The table lists the mean nearest-neighbour distance and maximum zone-centre phonon frequency without LO shift of 16 crystals of space group P4mm, calculated with MACE-MPA-0 in MACE.

| crystal | mean nearest-neighbour distance (Å) | max. phonon at Γ, no LO shift (cm⁻¹) |
|---|---|---|
| WSeO6 | 1.74 | 905.28 |
| Ti2SiPbO6 | 1.92 | 795.12 |
| Ba3HfTi2O9 | 2.17 | 742.77 |
| KTaBi2O6 | 2.20 | 637.50 |
| CrBiO3 | 2.06 | 612.00 |
| YSc2GaN4 | 2.15 | 591.77 |
| BaCaNb2O6 | 2.17 | 580.80 |
| Ta4BrN | 2.51 | 382.87 |
| Pt2SiGe | 2.48 | 304.60 |
| Mn3Al5CdCu3 | 2.58 | 300.54 |
| AlGaAu | 2.58 | 297.11 |
| TiAlCoAg | 2.57 | 291.04 |
| MnPdPt2 | 2.73 | 240.40 |
| Fe3PdPt | 2.62 | 234.00 |
| Zr2ZnPt | 2.82 | 188.51 |
| GaAgTeSe | 2.97 | 111.75 |

Of the crystals in the table, WSeO6 has the highest maximum zone-centre phonon frequency without LO shift at 905.28 cm⁻¹, and GaAgTeSe has the lowest, at 111.75 cm⁻¹. As a rule, a higher maximum zone-centre phonon frequency without LO shift goes with a smaller mean nearest-neighbour distance, though the pattern is not strict. Ba3HfTi2O9 and CrBiO3 go against this tendency. The maximum zone-centre phonon frequency without LO shift of Ba3HfTi2O9 is higher (742.77 cm⁻¹ against 612.00 cm⁻¹), while its mean nearest-neighbour distance is larger: 2.17 Å against 2.06 Å. Grouping the table shows a mean maximum zone-centre phonon frequency without LO shift of 712.25 cm⁻¹ among the 6 crystals that contain oxygen and of 294.26 cm⁻¹ among the remainder.